### Calculated formation energy, mean nearest-neighbour distance, shear modulus and lattice parameter c for crystals of space group C222_1

Calculated values of the formation energy, mean nearest-neighbour distance, shear modulus and lattice parameter c for 8 crystals of space group C222_1 are collected in the table. The calculations used PET-MAD-S 1.6 in UPET. Whether each of these crystals can be made is not shown by calculations of this kind, and a few of them exist only on paper.

```
crystal     formation energy (eV/atom)  mean nearest-neighbour distance (Å)  shear modulus (GPa)   c (Å)
Al3AsP2                          -0.69                                 2.39                   45  5.5424
MgZnHgTe3                        -0.62                                 2.73                   16  6.3431
AlGa2AsN2                        -0.50                                 2.04                   76  4.8859
AlGaInAs3                        -0.46                                 2.49                   35  5.8029
BaSrSi4                          -0.43                                 2.71                   31  6.6198
AlGa2Sb2As                       -0.32                                 2.54                   33  5.9879
AlGaInSb2P                       -0.29                                 2.57                   30  6.0360
Si2Ge3Sn                          0.04                                 2.45                   40  5.7384
```

For the shear modulus, the extremes are AlGa2AsN2 at 76 GPa and MgZnHgTe3 at 16 GPa. A higher shear modulus mostly goes with a smaller mean nearest-neighbour distance in this table. BaSrSi4 goes against this tendency. Its shear modulus is higher than that of AlGaInSb2P (31 GPa against 30 GPa), yet its mean nearest-neighbour distance, 2.71 Å, is larger than the 2.57 Å of AlGaInSb2P. The 4 crystals that contain arsenic have a mean shear modulus of 47 GPa. For the others, the mean is 29 GPa.